Table of shear modulus and elastic constant C33 for crystals of space group I4/m

For 11 crystals of space group I4/m, the table gives the shear modulus and elastic constant C33 as calculated with MACE-MPA-0 in MACE.

```
crystal,shear modulus (GPa),C33 (GPa)
Na4PtO4,17.2,111.6
Al4Rh,33.7,175.1
Ba4CaO5,37.4,120.6
Mg4ZnSe5,40.2,116.7
Mg4ZnS5,46.3,128.6
Mg4CuO5,80.1,248.2
NbNi4,84.2,293.9
Zr4HfO10,85.7,523.0
Mg4CdO5,88.8,233.7
Mg4ZnO5,101.9,258.1
ZrTi4N5,136.8,501.2
```

The elastic constant C33 ranges from 111.6 GPa for Na4PtO4 to 523.0 GPa for Zr4HfO10. On the whole, the crystals with the higher elastic constant C33 also have the higher shear modulus. Compare Al4Rh and Mg4ZnSe5. The elastic constant C33 of Al4Rh is higher, 175.1 GPa against 116.7 GPa, but its shear modulus is lower: 33.7 GPa against 40.2 GPa. The series Mg4ZnO5 258.1 GPa, Mg4ZnS5 128.6 GPa, Mg4ZnSe5 116.7 GPa changes one element down a group, and the elastic constant C33 drops with each step.